**Films that contain arsenic: calculated band gap, electron affinity and ionisation energy**

Using GPAW at the r2SCAN+D3(BJ) level, we have calculated the band gap, electron affinity and ionisation energy of 9 films that contain arsenic. The results are collected in the table below. The geometries used here were obtained from earlier relaxations with PBEsol.

| crystal | crystal structure | film | band gap (eV) | electron affinity (eV) | ionisation energy (eV) |
|---|---|---|---|---|---|
| GaInAsN(11-20) | P3m1 | 7.2 Å | 0.4 | 4.45 | 4.799 |
| Al2GaAs2P(11-20) | P3m1 | 5.9 Å | 0.6 | 5.02 | 5.604 |
| BaZn2As2(101) | I4/mmm | 7.8 Å | 0.9 | 3.71 | 4.652 |
| LiAsSe2(010) | Cc | 10.8 Å | 1.0 | 4.38 | 5.356 |
| Ga3As2P(11-20) | P3m1 | 7.9 Å | 1.3 | 4.03 | 5.359 |
| Ga5As3P2(100) | Imm2 | 7.9 Å | 1.4 | 4.03 | 5.387 |
| AlGa4As5(100) | Imm2 | 4.0 Å | 2.0 | 3.62 | 5.570 |
| AlGa2As3(11-20) | P3m1 | 4.0 Å | 2.0 | 3.65 | 5.623 |
| Al2GaAs3(100) | I-4m2 | 4.0 Å | 2.1 | 3.67 | 5.769 |

In broad terms, the band gap tends to be larger where the ionisation energy is higher. Al2GaAs2P(11-20) and Ga3As2P(11-20) run counter to this tendency. The ionisation energy of Al2GaAs2P(11-20) (5.604 eV) exceeds that of Ga3As2P(11-20) (5.359 eV), whereas the band gap of Al2GaAs2P(11-20) (0.6 eV) is smaller than that of Ga3As2P(11-20) (1.3 eV). Values of the ionisation energy range from 4.652 eV for BaZn2As2(101) to 5.769 eV for Al2GaAs3(100). Al2GaAs2P(11-20) and AlGa4As5(100) have nearly the same ionisation energy (5.604 eV and 5.570 eV) but clearly different values of the band gap (0.6 eV and 2.0 eV). Among the 4 crystals that contain aluminium, the mean ionisation energy is 5.642 eV. The remaining crystals have a mean of 5.111 eV.